This table holds calculated formation energy and Young's modulus for 21 crystals of three elements. The calculations used PET-OMat-S and were run in UPET.

| crystal | structure | formation energy (eV/atom) | Young's modulus (GPa) |
|---|---|---|---|
| TaCr5N6 | P-6m2 | -0.616 | 458.9 |
| Hf3Ta5N8 | Pmm2 | -1.357 | 419.4 |
| W3Si4Ge2 | Fmm2 | -0.168 | 348.1 |
| NbCo6W | P-6m2 | -0.137 | 317.9 |
| HfTaN | Pm | -1.128 | 286.4 |
| CoNi2Pt2 | R3m | -0.024 | 247.5 |
| CoNiPt2 | Pmmm | -0.101 | 242.0 |
| Fe2NiW2 | Cmmm | 0.111 | 235.2 |
| Co3Ni4Cu | P4mm | 0.027 | 225.1 |
| Mo2AsP | Pmc2_1 | -0.391 | 213.4 |
| CoNiPt2 | P3m1 | 0.003 | 187.8 |
| ZrNb3C2 | Cm | -0.518 | 176.4 |
| ZrHfAs4 | Pmn2_1 | -0.782 | 166.2 |
| NiRuGe2 | P2_1/m | -0.246 | 150.6 |
| Si3Pb3N8 | C2 | 0.096 | 149.8 |
| V3CdN | Pm-3m | -0.401 | 139.4 |
| AlGa6Sb7 | Cm | -0.141 | 73.8 |
| CuPtTe2 | P4/mmm | -0.079 | 52.0 |
| La6AlSn | P4/mmm | -0.330 | 49.5 |
| KLaCl4 | R-3m | -2.454 | 26.7 |
| CuAgBr2 | R3m | -0.392 | 19.3 |

Of all crystals listed, Fe2NiW2 has the highest formation energy (0.111 eV/atom) and KLaCl4 the lowest (-2.454 eV/atom). In this table the Young's modulus and the formation energy show no clear relation. The 3 crystals that contain hafnium have a mean formation energy of -1.089 eV/atom. The others have a mean of -0.320 eV/atom.